Below are 8 crystals of two elements. For each, mean nearest-neighbour distance and c-axis product of resistivity and mean free path were computed with PBEsol in Quantum ESPRESSO.

| crystal | mean nearest-neighbour distance (Å) | c-axis product of resistivity and mean free path (×10⁻¹⁶ Ω m²) |
|---|---|---|
| AgBi (P4/mmm) | 3.1563 | 11.939 |
| FePd (R-3m) | 2.6430 | 11.836 |
| AlNi (P4/mmm) | 2.4787 | 7.305 |
| CoAu (P4/mmm) | 2.6807 | 6.545 |
| NaBi (P4/mmm) | 3.3643 | 35.926 |
| CuRh (P4/mmm) | 2.5997 | 5.410 |
| BaSi2 (R-3m) | 2.7602 | 25.079 |
| Ti2Ag (I4/mmm) | 2.8083 | 9.988 |

No crystal in the table exceeds NaBi in c-axis product of resistivity and mean free path, at 35.926 ×10⁻¹⁶ Ω m². None falls below CuRh, at 5.410 ×10⁻¹⁶ Ω m². Crystals with a larger mean nearest-neighbour distance tend to have a larger c-axis product of resistivity and mean free path. Compare AgBi with BaSi2. The mean nearest-neighbour distance is 3.1563 Å for AgBi and 2.7602 Å for BaSi2. The c-axis product of resistivity and mean free path is 11.939 ×10⁻¹⁶ Ω m² and 25.079 ×10⁻¹⁶ Ω m². So AgBi has the larger mean nearest-neighbour distance and yet the smaller c-axis product of resistivity and mean free path.